In the table, 14 antimony-doped crystals are listed together with their distance to the site's neighbours and maximum gap near the Fermi level, obtained from r2SCAN+rVV10 calculations performed in the unnamed code.

| crystal | crystal structure | defect | mean distance to neighbours (Å) | max. gap near the Fermi level (eV) |
|---|---|---|---|---|
| PbTe | rock salt | Sb-doped, cell of 32 atoms | 3.1568 | 0.8 |
| Sn2Pb4Te5Se | P3m1 | Sb-doped, cell of 36 atoms | 3.0441 | 0.4 |
| ZnCd2Te3 | Imm2 | Sb-doped, cell of 30 atoms | 3.0211 | 1.3 |
| Sn4Se7S | – | Sb-doped, sheet, cell of 36 atoms | 2.9152 | 0.4 |
| Cd5HgSe5S | R3 | Sb-doped, cell of 48 atoms | 2.7853 | 0.3 |
| WSe2 | P6_3/mmc | Sb-doped, cell of 24 atoms | 2.7486 | 1.1 |
| ZrPtTeS3 | P3m1 | Sb-doped, cell of 24 atoms | 2.7357 | 0.2 |
| WMo3Te8 | P-6m2 | Sb-doped, cell of 36 atoms | 2.7288 | 0.5 |
| SnS2 | CdI2 type | Sb-doped, −1.6% biaxial strain in the (0001) plane, cell of 54 atoms | 2.6019 | 1.2 |
| CrF2 | P2_1/c | Sb-doped, −1.2% biaxial strain in the (100) plane, cell of 36 atoms | 2.2110 | 0.8 |
| Mg2SiO4 | P-3m1 | Sb-doped, cell of 42 atoms | 1.9890 | 2.6 |
| Nb2O5 | C2/c | Sb-doped, cell of 42 atoms | 1.9840 | 3.1 |
| ZrSiO4 | I4_1/a | Sb-doped, cell of 48 atoms | 1.9555 | 2.7 |
| Mg2PN3 | Cmc2_1 | Sb-doped, cell of 72 atoms | 1.9410 | 3.7 |

The maximum gaps near the Fermi level range from 0.2 eV for Sb-doped ZrPtTeS3 to 3.7 eV for Sb-doped Mg2PN3. The maximum gaps near the Fermi level roughly run against the distances to the site's neighbours, with the smaller maximum gaps near the Fermi level found mostly among the crystals of larger distance to the site's neighbours. This does not hold for Sb-doped PbTe compared with Sb-doped ZrPtTeS3. With a larger distance to the site's neighbours, 3.1568 Å versus 2.7357 Å, Sb-doped PbTe nonetheless has a larger maximum gap near the Fermi level, 0.8 eV versus 0.2 eV. A further exception is found for Sb-doped ZnCd2Te3 and Sb-doped WMo3Te8: Sb-doped ZnCd2Te3 has the larger distance to the site's neighbours (3.0211 Å against 2.7288 Å), yet its maximum gap near the Fermi level is larger than that of Sb-doped WMo3Te8 (1.3 eV against 0.5 eV). For the subset of 3 crystals that contain oxygen, the average maximum gap near the Fermi level amounts to 2.8 eV, whereas the other crystals average 1.0 eV.